Crystals of space group P6_3/mmc that contain copper and their formation energy, volume per atom and density

Below are the formation energy, volume per atom and density of 8 crystals of space group P6_3/mmc that contain copper. All values come from r2SCAN calculations run in the unnamed plane-wave code.

```
crystal	formation energy (eV/atom)	volume per atom (Å³)	density (g/cm³)
BaCu	-0.04	35.95	4.640
Cu2Sn3	0.07	20.65	7.772
HfCu3	0.03	14.26	10.745
InCu3	-0.01	13.83	9.166
Cu3Au	-0.04	13.02	12.360
VCu3	0.16	12.39	8.095
Cu3Ge	0.02	12.38	8.830
AlCu3	-0.20	12.06	7.492
```

Here, volume per atom seems unrelated to formation energy.